All values in the table were calculated with PBE using GPAW. They cover the band gap and effective electron mass of 10 crystals that contain sulfur. Structure relaxation was done separately, with r2SCAN+D3(BJ), before these calculations. With PBE, calculated band gaps usually come out smaller than measured. Not all of these crystals are necessarily accessible in practice. Some have so far only been computed.

```
crystal,band gap (eV),electron mass (mₑ)
SnS2 (P6_3mc),1.2,0.39
HfS2 (P6_3mc),1.1,0.59
HfS2 (CdI2 type),1.0,0.59
WS2 (R3m),1.0,0.58
ZrS2 (P6_3mc),0.9,0.66
SnSeS (P3m1),0.8,0.33
HfSeS (P3m1),0.8,0.55
SiSnSe3S (P3m1),0.5,0.38
In4TeSe2S (Cm),0.5,0.11
Zr2Sn2SeS7 (P3m1),0.3,0.60
```

ZrS2 marks the upper end of the effective electron mass range with 0.66 mₑ, and In4TeSe2S the lower end with 0.11 mₑ. There is no clear relation between effective electron mass and band gap in this table. Crystals that contain selenium, 5 in total, average 0.39 mₑ in effective electron mass. The remaining crystals average 0.56 mₑ. HfS2 (P6_3mc) and Zr2Sn2SeS7 have nearly the same effective electron mass (0.59 mₑ and 0.60 mₑ) but clearly different band gaps (1.1 eV and 0.3 eV).